The band gap, mean nearest-neighbour distance and formation energy of crystals of three elements

The band gap, mean nearest-neighbour distance and formation energy of 10 crystals of three elements were computed with PBEsol+D3(BJ). GPAW 26.7.0 was used for all runs, and the table shows the results.

\begin{tabular}{lrrrr}
\hline
crystal & structure & band gap (eV) & mean nearest-neighbour distance (Å) & formation energy (eV/atom) \\
\hline
AlInO3 & R3c & 2.5 & 1.93 & -2.375 \\
MgSnO2 & I4mm & 1.9 & 2.05 & -1.917 \\
Na2BrCl & R-3m & 4.3 & 2.80 & -1.892 \\
CdSnO2 & I4mm & 0.8 & 2.15 & -1.241 \\
Al2GaN3 & Cmc2\_1 & 3.4 & 1.90 & -1.202 \\
CdHgS2 & R3m & 0.2 & 2.51 & -0.468 \\
Al2AsP & Pmn2\_1 & 1.2 & 2.37 & -0.432 \\
Al2SbAs & R3m & 0.6 & 2.49 & -0.164 \\
ZnSnAs2 & R3m & 0.0 & 2.47 & -0.069 \\
KAlSi & half-Heusler & 0.6 & 2.84 & 0.329 \\
\hline
\end{tabular}

As a tendency, the formation energy is lower in crystals whose band gap is larger. An exception to the trend: Na2BrCl has a larger band gap than AlInO3 (4.3 eV against 2.5 eV), but a higher formation energy (-1.892 eV/atom against -2.375 eV/atom). The mean formation energy is -1.844 eV/atom for the 3 crystals that contain oxygen, and -0.557 eV/atom for the others. Of all crystals in the table, KAlSi has the highest formation energy and AlInO3 the lowest.